**Calculated volume per atom and density of crystals that contain platinum**

For 11 crystals that contain platinum, the volume per atom and density were calculated in VASP 6.6.1 at the PBE+D3(BJ) level and are listed below. Mean atomic mass in the table comes from the chemical formula, not from the calculations.

| crystal | volume per atom (Å³) | mean atomic mass (u) | density (g/cm³) |
|---|---|---|---|
| PtSO (P4/nmm) | 12.583 | 81.05 | 10.70 |
| Pt4Te3Se4S (P3m1) | 21.140 | 125.92 | 9.89 |
| Pt3Se5S (Cm) | 19.443 | 112.46 | 9.61 |
| HfPt3Te8 (C2/m) | 25.808 | 148.71 | 9.57 |
| PtPI (P3m1) | 21.083 | 117.65 | 9.27 |
| Pt4TeSe4S3 (Cm) | 20.378 | 110.00 | 8.96 |
| PtMoTe2Se2 (P3m1) | 22.252 | 117.36 | 8.76 |
| ZrPt3Se8 (P2/m) | 21.370 | 109.02 | 8.47 |
| Pt2Mo2TeSe4S3 (P3m1) | 19.569 | 93.48 | 7.93 |
| NbPtSe3S (P3m1) | 20.446 | 92.83 | 7.54 |
| Pt3SnS8 (P-3m1) | 18.651 | 80.04 | 7.13 |

Crystals with a larger volume per atom mostly have a higher mean atomic mass as well, though not in every case. Against the tendency, NbPtSe3S shows a larger volume per atom than Pt3Se5S (20.446 Å³ vs. 19.443 Å³), while its mean atomic mass is lower (92.83 u vs. 112.46 u).

Another departure from the trend involves PtMoTe2Se2 and Pt4Te3Se4S. Although the volume per atom of PtMoTe2Se2 is larger (22.252 Å³ versus 21.140 Å³), its mean atomic mass of 117.36 u is lower than the value of 125.92 u for Pt4Te3Se4S. At the top of the volume per atom range sits HfPt3Te8 with 25.808 Å³. At the bottom is PtSO with 12.583 Å³.